## Surface energy relative to the bulk and H2, minimum direct gap and electron affinity computed for films with (100) faces

Calculations with PBEsol in GPAW yielded the surface energy relative to the bulk and H2, minimum direct gap and electron affinity of 6 films with (100) faces, which are listed below.

| crystal | crystal structure | film | surface energy against bulk and H2 (J/m²) | minimum direct gap (eV) | electron affinity (eV) |
|---|---|---|---|---|---|
| Si3Sn(100) | Pmn2_1 | 4.0 Å, H-capped | 0.21 | 1.9 | 3.086 |
| SiGe(100) | I-4m2 | 3.9 Å, H-capped | 0.25 | 1.9 | 3.018 |
| GeSiC2(100) | P-4m2 | 11.0 Å, H-capped | -0.21 | 1.9 | 2.936 |
| SiSn(100) | Imm2 | 6.3 Å, H-capped | 0.24 | 1.3 | 3.348 |
| Ge(100) | P4_32_12 | 8.9 Å, H-capped | 0.48 | 1.0 | 3.958 |
| SiGe3(100) | P-4m2 | 9.9 Å, H-capped | 0.32 | 0.9 | 3.484 |

The data indicate an inverse tendency: where the electron affinity is larger, the minimum direct gap is mostly smaller. One departure from the trend involves Ge(100) and SiGe3(100): Ge(100) has the larger electron affinity of the two (3.958 eV versus 3.484 eV) but the larger minimum direct gap (1.0 eV versus 0.9 eV). The largest electron affinity in the table is that of Ge(100), at 3.958 eV, whereas GeSiC2(100), at 2.936 eV, has the smallest.